# Values of distance to the site's neighbours and change in volume per atom across point defects in crystals that contain oxygen

We report the calculated distance to the site's neighbours and change in volume per atom of 12 point defects in crystals that contain oxygen. All values come from SevenNet-0+D3(BJ) runs in SevenNet.

| crystal | crystal structure | defect | mean distance to neighbours (Å) | change in volume (%) |
|---|---|---|---|---|
| Al2GaInO6 | R3 | Sn-doped, cell of 40 atoms | 2.120 | 0.05 |
| NaLiNbSbO6 | R3 | Mo-doped, cell of 40 atoms | 1.986 | 0.18 |
| NaLiNb2O6 | R3 | N-doped, cell of 40 atoms | 2.190 | 0.54 |
| Ca4Al6O13 | I-43m | 3.85% N | 1.825 | 0.54 |
| MgTiO3 | R-3 | 4.17% N | 2.039 | 0.67 |
| ScAl3O6 | R3 | F-doped, cell of 40 atoms | 2.140 | 0.72 |
| Cs2CuAuO2 | C2/m | Pb-doped, cell of 36 atoms | 2.236 | 1.37 |
| ScIn3O6 | R3 | 16.7% Cd | 2.320 | 1.80 |
| MgZn4O5 | R3m | 20% N | 2.012 | 2.05 |
| SiO2 | P3_221 | Fe-doped, cell of 27 atoms | 1.852 | 3.36 |
| Si2GeO6 | C2 | 25% Al | 1.753 | 4.05 |
| LuVO4 | I4_1/a | 6.25% Se | 2.340 | 5.98 |

No consistent trend connects the change in volume per atom with the distance to the site's neighbours here. For the 3 crystals that contain aluminium, the change in volume per atom averages 0.44 %, compared with 2.22 % for the rest.